Listed here are formation energy, heat capacity at 300 K and linear thermal expansion coefficient at 300 K for 7 crystals that contain lithium. They were obtained from calculations with VASP 6.6.1 at the PBEsol level.

| crystal | formation energy (eV/atom) | isobaric heat capacity at 300 K (J/(K·mol of atoms)) | linear thermal expansion at 300 K (×10⁻⁶/K) |
|---|---|---|---|
| LiMgP (half-Heusler) | -0.7652 | 21.79 | 14.2 |
| Li3Ga2 (R-3m) | -0.3393 | 22.76 | 27.3 |
| LiGaSe2 (I-42d) | -0.8849 | 22.92 | 9.8 |
| Li2GaInTe4 (I-4) | -0.5770 | 23.46 | 9.0 |
| Li5Mg3 (Cmmm) | -0.0466 | 23.56 | 31.7 |
| LiMgCdPd (F-43m) | -0.4525 | 23.85 | 17.5 |
| LiPb (CsCl type) | -0.3076 | 24.55 | 26.4 |

The formation energy ranges from -0.8849 eV/atom for LiGaSe2 to -0.0466 eV/atom for Li5Mg3. A higher formation energy mostly goes with a larger linear thermal expansion coefficient at 300 K in this set. A counterexample is Li2GaInTe4 against LiMgP: its formation energy is higher (-0.5770 eV/atom against -0.7652 eV/atom), but its linear thermal expansion coefficient at 300 K of 9.0 ×10⁻⁶/K is smaller than the 14.2 ×10⁻⁶/K of LiMgP.